Worked example: elastic constant C13, volume per atom and elastic constant C12 of crystals of three elements

The table below lists the elastic constant C13, volume per atom and elastic constant C12 of 10 crystals of three elements, all calculated with PET-MAD-S 1.6 in UPET 0.3.1.

```
crystal   structure  C13 (GPa)  volume per atom (Å³)  C12 (GPa)
NbMo2N3       P-3m1        259                  10.3      236.0
LiTaO3          R3c         81                  10.5       49.1
ZnGeN2          R3m         71                  11.5      107.6
Ta3VO10         P-4         30                  13.3       -2.2
Ti2AlAg        P3m1         63                  16.9       88.4
Zn2Ga5Ge       P3m1         44                  19.7       49.8
Na4AsF         R-3m          8                  20.3       19.1
In4P3N          R3m         43                  23.0       51.4
ReWS6        P4/mmm         55                  25.0       62.2
SnPbBi2       P-6m2         10                  40.0       58.9
```

In this set, no crystal has a volume per atom above that of SnPbBi2 (40.0 Å³), and none has one below that of NbMo2N3 (10.3 Å³). If we order the crystals by volume per atom, the elastic constant C13 mostly falls along the list. Not every pair follows this. Although ReWS6 has a larger volume per atom than Ta3VO10 (25.0 Å³ against 13.3 Å³), its elastic constant C13 is higher (55 GPa against 30 GPa). The volume per atom is 10.3 Å³ for NbMo2N3 and 10.5 Å³ for LiTaO3, nearly the same. The elastic constant C13, however, is 259 GPa for the first and 81 GPa for the second.